## Mean nearest-neighbour distance and Young's modulus: results for crystals that contain bromine

This table holds mean nearest-neighbour distance and Young's modulus for 6 crystals that contain bromine. The calculations used LDA as implemented in GPAW 26.7.0.

| crystal | mean nearest-neighbour distance (Å) | Young's modulus (GPa) |
|---|---|---|
| Y3C2Br (P-3m1) | 2.5131 | 147.8 |
| Cs2Ge2Br3Cl3 (Cm) | 2.7616 | 36.8 |
| CsPbBr2Cl (P4/mmm) | 3.0577 | 26.4 |
| CsPbBr3 (cubic perovskite) | 3.1188 | 25.4 |
| CsLi3Br4 (Pm-3m) | 3.0949 | 25.0 |
| Au4BrN (P-43m) | 2.0558 | 2.8 |

Knowing the mean nearest-neighbour distance of a crystal here does not tell much about its Young's modulus.